### Calculated outward shift of the neighbours, maximum shift of a host atom and gap between filled and empty levels of point defects in crystals that contain zirconium

For 7 point defects in crystals that contain zirconium, the outward shift of the neighbours, maximum shift of a host atom and gap between filled and empty levels were calculated with PBE using the unnamed plane-wave code, and the results are collected in the following table.

| crystal | crystal structure | defect | mean outward shift of neighbours (Å) | max. shift of a host atom (Å) | gap between filled and empty levels (eV) |
|---|---|---|---|---|---|
| ZrSnSe4 | – | Sn vacancy, sheet, cell of 35 atoms | 0.2 | 1.0 | 0.3 |
| Zr2Sn2SeS7 | Cm | Sn-on-S antisite (site 2 of 5), cell of 24 atoms | 0.1 | 0.5 | 0.0 |
| ZrHfTi2O8 | I-4 | Ti vacancy (site 2 of 2), cell of 23 atoms | 0.2 | 0.3 | 0.2 |
| ZrSi2Ge2SnN8 | Pm | Si-on-Ge antisite (site 2 of 2), cell of 28 atoms | −0.1 | 0.1 | 1.9 |
| Zr3Hf3N4O6 | Cm | O vacancy (site 2 of 6), cell of 31 atoms | 0.0 | 0.1 | 0.8 |
| Ba2ZrSnO6 | Fm-3m | Sn-on-Zr antisite, cell of 40 atoms | 0.0 | 0.0 | 2.6 |
| Zr4HfO10 | I4/m | Hf-on-Zr antisite, cell of 45 atoms | 0.0 | 0.0 | 3.4 |

Averaged over the 4 crystals that contain oxygen, the maximum shift of a host atom is 0.1 Å. For the remaining crystals the mean is 0.5 Å. In most cases, a crystal with a larger maximum shift of a host atom has a smaller gap between filled and empty levels. An exception to the tendency is found in the Sn vacancy in ZrSnSe4 and the Sn-on-S antisite in Zr2Sn2SeS7, where the maximum shift of a host atom is larger for the Sn vacancy in ZrSnSe4 (1.0 Å versus 0.5 Å) while the gap between filled and empty levels of the Sn vacancy in ZrSnSe4 is larger (0.3 eV versus 0.0 eV).